Lattice parameter b and maximum zone-centre phonon frequency without LO shift of crystals of space group P2_1/m that contain tin

Below are the lattice parameter b and maximum zone-centre phonon frequency without LO shift of 11 crystals of space group P2_1/m that contain tin. The values come from PBEsol calculations done in the unnamed code, not from measurement.

```
crystal   b (Å)  max. phonon at Γ, no LO shift (cm⁻¹)
SiGeSnN4   3.12                                959.65
GeSn2N4    3.31                                833.68
TiSnO3     3.68                                769.80
HfSnS4     3.73                                331.26
SiSn2C     3.85                                706.94
Si3Sn      3.90                                476.02
Sn3P2N2    3.90                                757.92
GeSn2P4    3.99                                390.32
SiGeSn2    4.28                                364.76
SiSn2Pb    4.45                                320.48
CuAg2Sn    4.57                                177.80
```

At the top of the range in lattice parameter b sits CuAg2Sn with 4.57 Å, and at the bottom SiGeSnN4 with 3.12 Å. As a rule, the maximum zone-centre phonon frequency without LO shift tends to be lower where the lattice parameter b is larger. Against the tendency, the maximum zone-centre phonon frequency without LO shift of Si3Sn is higher than that of HfSnS4 (476.02 cm⁻¹ against 331.26 cm⁻¹), even though Si3Sn has the larger lattice parameter b (3.90 Å against 3.73 Å).